The table below lists the mean nearest-neighbour distance and minimum optical phonon frequency of 15 crystals of two elements, and every value in it was calculated with PET-OMat-S in UPET.

| crystal | mean nearest-neighbour distance (Å) | min. optical phonon at Γ (cm⁻¹) |
|---|---|---|
| EuB6 (Pm-3m) | 1.87 | 72.95 |
| CoSi (Pmmn) | 2.34 | 161.88 |
| Si7Pb (R3m) | 2.40 | 45.30 |
| GaFe3 (Fm-3m) | 2.49 | 198.19 |
| Ge7Pb (P3m1) | 2.54 | 31.10 |
| AlCu (R-3m) | 2.60 | 156.27 |
| TaCu (P4/nmm) | 2.66 | 104.10 |
| LaSi2 (P6/mmm) | 2.67 | 99.66 |
| YFe2 (cubic Laves) | 2.71 | 139.56 |
| FePd3 (Cmmm) | 2.74 | 46.59 |
| NbCu (WC type) | 2.78 | 113.17 |
| Zr10Al7 (P-31m) | 2.84 | 24.36 |
| Zr3Au (Pm-3n) | 2.85 | 83.13 |
| TaNb3 (Fm-3m) | 2.87 | 128.71 |
| MgCd (Fd-3m) | 3.05 | 85.02 |

For these crystals, the mean nearest-neighbour distance varies without any clear link to the minimum optical phonon frequency. Of all the crystals listed, GaFe3 has the highest minimum optical phonon frequency (198.19 cm⁻¹) and Zr10Al7 the lowest (24.36 cm⁻¹).